Data set: point defects in crystals that contain tin and their maximum gap near the Fermi level, distance to the site's neighbours, substitution energy and change in volume per atom

Each row of the table is one of 11 point defects in crystals that contain tin. The columns give maximum gap near the Fermi level, distance to the site's neighbours, substitution energy and change in volume per atom, calculated with r2SCAN+rVV10 and the unnamed program.

| crystal | crystal structure | defect | max. gap near the Fermi level (eV) | mean distance to neighbours (Å) | substitution energy (eV) | change in volume (%) |
|---|---|---|---|---|---|---|
| Cu2ZnSnS4 | I-4 | Ca-doped, cell of 32 atoms | 0.273 | 2.65 | -1.9 | 4.497 |
| GeSnSeS | Pm | Ga-doped, cell of 32 atoms | 0.607 | 2.47 | 0.2 | -0.517 |
| SnSb2Te4 | R-3m | Ga-doped, cell of 28 atoms | 0.263 | 3.04 | 0.3 | -2.432 |
| Cd2SnO4 | Pbam | Ge-doped, cell of 28 atoms | 1.168 | 1.94 | 0.4 | -2.340 |
| Zn2GeSnAs4 | I-4 | Pb-doped, cell of 40 atoms | 0.425 | 2.68 | 0.7 | 0.500 |
| SnS2 | CdI2 type | Ge-doped, cell of 27 atoms | 1.627 | 2.45 | 0.9 | -1.365 |
| TiSnSe2S2 | P3m1 | Ta-doped, cell of 24 atoms | 0.323 | 2.54 | 1.1 | -0.225 |
| MgZnGeSnO6 | R3 | In-doped, cell of 40 atoms | 2.811 | 2.10 | 1.6 | 2.860 |
| Sr2SnO4 | Cmce | Ga-doped, cell of 28 atoms | 3.730 | 1.98 | 1.6 | -2.008 |
| SnS | Pnma | Ir-doped, cell of 32 atoms | 0.433 | 2.39 | 2.5 | -2.113 |
| Ca2SnO4 | Pbam | Pb-doped, cell of 28 atoms | 2.833 | 2.19 | 2.7 | 1.444 |

The largest distance to the site's neighbours in the table belongs to Ga-doped SnSb2Te4, at 3.04 Å. The smallest belongs to Ge-doped Cd2SnO4, at 1.94 Å. There is a general trend between the maximum gap near the Fermi level and the distance to the site's neighbours. It is not strict, but a larger maximum gap near the Fermi level mostly means a smaller distance to the site's neighbours. An exception to the trend: Pb-doped Ca2SnO4 has a larger maximum gap near the Fermi level than Ge-doped Cd2SnO4 (2.833 eV against 1.168 eV), but a larger distance to the site's neighbours (2.19 Å against 1.94 Å). Consider only the 4 crystals that contain oxygen. Their mean distance to the site's neighbours comes to 2.05 Å. The remaining crystals give a mean of 2.60 Å.

The defects have no net charge. Atoms removed or added are exchanged with the pure elements.